Here we look at 9 crystals of three elements. Their maximum zone-centre phonon frequency without LO shift, minimum optical phonon frequency and mean nearest-neighbour distance were calculated with SevenNet-l3i5, using SevenNet, and are collected in the table. Unlike the other columns, the mean atomic mass comes straight from the formula and not from the calculations.

| crystal | structure | max. phonon at Γ, no LO shift (cm⁻¹) | min. optical phonon at Γ (cm⁻¹) | mean atomic mass (u) | mean nearest-neighbour distance (Å) |
|---|---|---|---|---|---|
| HgBiO2 | P6_3/mmc | 390 | -151 | 110.39 | 2.40 |
| FePt3Si4 | R3 | 344 | 71 | 94.18 | 2.35 |
| TaNbC2 | C2/m | 641 | 81 | 74.47 | 2.24 |
| ZnSn3O4 | Pm-3m | 148 | -351 | 60.69 | 2.48 |
| Hf3TiO8 | Cmmm | 683 | -242 | 59.28 | 2.15 |
| AlCo4Ge | P-6m2 | 360 | -108 | 55.89 | 2.37 |
| Nb6PbS16 | Amm2 | 442 | -91 | 55.55 | 2.40 |
| Ca2HfO4 | I4/mmm | 642 | -117 | 46.09 | 2.09 |
| Ti3CoSi8 | Pm-3m | 375 | -140 | 35.60 | 2.38 |

In this set, no crystal has a mean nearest-neighbour distance above that of ZnSn3O4 (2.48 Å), and none has one below that of Ca2HfO4 (2.09 Å). On the whole, the mean nearest-neighbour distance decreases as the maximum zone-centre phonon frequency without LO shift increases. A case that runs against it is Nb6PbS16, whose maximum zone-centre phonon frequency without LO shift of 442 cm⁻¹ exceeds the 344 cm⁻¹ of FePt3Si4, while its mean nearest-neighbour distance of 2.40 Å is larger than the value for FePt3Si4, 2.35 Å. In the table of phonon frequencies, a negative entry stands for an imaginary frequency. An imaginary frequency tells us that the structure is not stable in this form.